Calculated minimum direct gap, electron affinity and surface energy of films that contain antimony

This table collects 14 films that contain antimony together with their minimum direct gap, electron affinity and surface energy. The values come from calculations with PBEsol, run in CP2K.

```
crystal	crystal structure	film	minimum direct gap (eV)	electron affinity (eV)	surface energy (J/m²)
In6SbAs5(010)	Cm	13.1 Å	0.4	4.20	0.53
In3Sb2As(100)	I-4m2	9.1 Å	0.6	3.97	0.44
In3Sb2P(010)	Imm2	6.7 Å	0.6	4.47	0.49
Li3Sb(110)	Fm-3m	4.6 Å	0.6	3.07	0.63
Sn2Sb2Te5(010)	Cm	6.2 Å	0.7	3.68	0.19
SrZn2Sb2(11-20)	P-3m1	9.0 Å	0.8	3.09	0.48
GaIn2SbAs2(11-20)	P3m1	8.6 Å	0.8	3.92	0.40
In2SbP(11-20)	R3m	8.8 Å	0.9	3.97	0.42
GaInSbAs(11-20)	P3m1	8.6 Å	1.0	3.88	0.28
GeSb2Se4(11-20)	R-3m	3.8 Å	1.3	4.02	0.11
In2SbAs(11-20)	P3m1	4.4 Å	1.5	3.67	0.35
AlInSbAs(11-20)	R3m	4.3 Å	1.5	3.75	0.40
Ga2In2SbAs3(010)	Cm	4.2 Å	1.6	3.73	0.42
Li2TaSbO6(11-20)	R-3	10.3 Å	2.3	4.81	1.39
```

The largest electron affinity belongs to Li2TaSbO6(11-20) (4.81 eV), and the smallest to Li3Sb(110) (3.07 eV). For this set of crystals, there is no clear link between the surface energy and the electron affinity.